This table gathers the electron affinity, ionisation energy and band gap of 6 films that contain oxygen, all computed at the AM05 level with SIESTA 5.4.2. The atomic positions and cell shapes come from a prior relaxation at the HSE06 level.

\begin{tabular}{lrrrrr}
\hline
crystal & crystal structure & film & electron affinity (eV) & ionisation energy (eV) & band gap (eV) \\
\hline
LaZnPO(101) & P4/nmm & 10.9 Å & 1.6 & 2.671 & 1.1 \\
YVO4(101) & I4\_1/a & 13.7 Å & 2.7 & 5.746 & 3.1 \\
Sr3SiO(001) & Pnma & 3.5 Å & 1.0 & 1.324 & 0.3 \\
GeO2(10-11) & P3\_121 & 3.4 Å & 5.9 & 6.372 & 0.5 \\
AlAgO2(10-10) & P6\_3/mmc & 5.0 Å & 3.9 & 5.157 & 1.3 \\
CaMoO4(101) & I4\_1/a & 4.7 Å & 2.4 & 6.827 & 4.4 \\
\hline
\end{tabular}

Read row by row, the table suggests that the ionisation energy mostly follows the band gap upward. One departure from the rule concerns AlAgO2(10-10) and GeO2(10-11). Although AlAgO2(10-10) has the larger band gap (1.3 eV, compared with 0.5 eV), its ionisation energy of 5.157 eV is lower than the 6.372 eV of GeO2(10-11). The largest band gap in the table belongs to CaMoO4(101) (4.4 eV), the smallest to Sr3SiO(001) (0.3 eV).